Crystals of four elements: formation energy, minimum direct gap and effective electron mass

Below are the formation energy, minimum direct gap and effective electron mass for 10 crystals of four elements, calculated with LDA as implemented in SIESTA. The mean atomic mass in the table is not a calculated result but follows directly from the formula.

```
crystal             mean atomic mass (u)  formation energy (eV/atom)  minimum direct gap (eV)  electron mass (mₑ)
ScPbSe2I (I-4m2)                     107                      -1.021                    1.024               0.229
Zn3HgPbS5 (R3m)                       76                      -0.562                    1.178               0.611
AlGa2SbAs2 (I-4m2)                    73                      -0.289                    0.337               0.035
Ti2SnPb3O9 (Cmmm)                     65                      -2.357                    2.388               1.098
Mg2Cd4SeS5 (P3m1)                     61                      -0.947                    1.051               0.146
Ba3Y2O5F2 (I4/mmm)                    59                      -3.773                    3.642               0.467
KBa2BrO6 (Fm-3m)                      49                      -1.852                    1.387               0.568
NaLiTa2O6 (R3)                        49                      -3.074                    3.322               2.352
Mg2Zn5CdO8 (Cm)                       38                      -1.999                    0.989               0.204
Li2TaNbO6 (P4/mmm)                    38                      -2.892                    1.929               0.378
```

Of all the entries, NaLiTa2O6 shows the largest effective electron mass (2.352 mₑ) and AlGa2SbAs2 the smallest (0.035 mₑ). Crystals with a larger effective electron mass tend to have a larger minimum direct gap as well, though the trend is not strict. One pair that goes against the trend is Zn3HgPbS5 and Ba3Y2O5F2. The effective electron mass is 0.611 mₑ for Zn3HgPbS5 and 0.467 mₑ for Ba3Y2O5F2, while the minimum direct gap is 1.178 eV and 3.642 eV, so the minimum direct gap of Zn3HgPbS5 is smaller despite its larger effective electron mass.